For 12 crystals that contain lithium, the table gives maximum zone-centre phonon frequency without LO shift and Debye temperature. The values come from PET-OMAD-S calculations that I run in UPET 0.3.1. I include the mean atomic mass for comparison, but it comes straight from the formula, not from the calculations.

\begin{tabular}{lrrrr}
\hline
crystal & structure & max. phonon at Γ, no LO shift (cm⁻¹) & mean atomic mass (u) & elastic Debye temperature (K) \\
\hline
Li2Cu2TeSe & P4mm & 314 & 57.92 & 235.2 \\
LiAg2 & CdI2 type & 373 & 74.23 & 260.2 \\
LiAg & CsCl type & 338 & 57.41 & 205.3 \\
Li2CuPS4 & I-4 & 506 & 29.58 & 327.9 \\
Li3PSe2S2 & Fmm2 & 514 & 34.23 & 226.0 \\
CsLi3S2 & P-3m1 & 662 & 36.31 & 147.3 \\
LiCdN & half-Heusler & 334 & 44.45 & 326.6 \\
BaLiAs & P-6m2 & 346 & 73.06 & 234.4 \\
LiMoS2 & R-3m & 355 & 41.75 & 401.8 \\
Li2AlPd & F-43m & 432 & 36.82 & 363.9 \\
LiAlAg2 & Heusler & 366 & 62.42 & 295.6 \\
LiPb & CsCl type & 249 & 107.07 & 150.8 \\
\hline
\end{tabular}

The maximum zone-centre phonon frequency without LO shift is highest for CsLi3S2, at 662 cm⁻¹, and lowest for LiPb, at 249 cm⁻¹. I see a tendency for the mean atomic mass to be lower in crystals whose maximum zone-centre phonon frequency without LO shift is higher.

Compare LiAg2 with LiCdN. The maximum zone-centre phonon frequency without LO shift is 373 cm⁻¹ for LiAg2 and 334 cm⁻¹ for LiCdN. The mean atomic mass is 74.23 u and 44.45 u. So LiAg2 has the higher maximum zone-centre phonon frequency without LO shift and yet the higher mean atomic mass. The mean maximum zone-centre phonon frequency without LO shift is 509 cm⁻¹ among the crystals that contain sulfur (there are 4) and 344 cm⁻¹ among the others.